### Change in volume per atom and density of states near the Fermi level of point defects in crystals that contain tantalum

This table holds change in volume per atom and density of states near the Fermi level for 10 point defects in crystals that contain tantalum. The calculations used PBEsol as implemented in VASP.

```
crystal,crystal structure,defect,change in volume (%),DOS within 0.4 eV of the Fermi level (states/eV per atom)
TaN,WC type,12.5% Nb,0.0,0.08
Ba2TaSnO6,P4/mmm,16.7% H,1.5,0.21
TaNb3N4,Pmm2,8.33% V,-1.1,0.22
Ta2WSi6,C222,16.7% Sn,7.3,0.27
ZrTa4C5,R-3m,5% B,0.4,0.29
TaSi2,P6_422,5.56% Ge,0.6,0.31
TaSiC2,P3m1,5.56% As,2.8,0.32
TaNbC2,P4/mmm,"N-doped, cell of 32 atoms",-0.2,0.33
Ta5Si3,P6_3/mcm,"Mo-doped, cell of 32 atoms",-0.6,0.62
TaNbCo6,P4/mmm,"Hf-doped, cell of 32 atoms",0.5,1.11
```

The highest density of states near the Fermi level is found for Hf-doped TaNbCo6 (1.11 states/eV per atom), the lowest density of states near the Fermi level for TaN with 12.5% Nb (0.08 states/eV per atom). Knowing the density of states near the Fermi level of a crystal here does not tell much about its change in volume per atom. Crystals that contain niobium (3 of them) average 0.55 states/eV per atom in density of states near the Fermi level, the rest 0.30 states/eV per atom.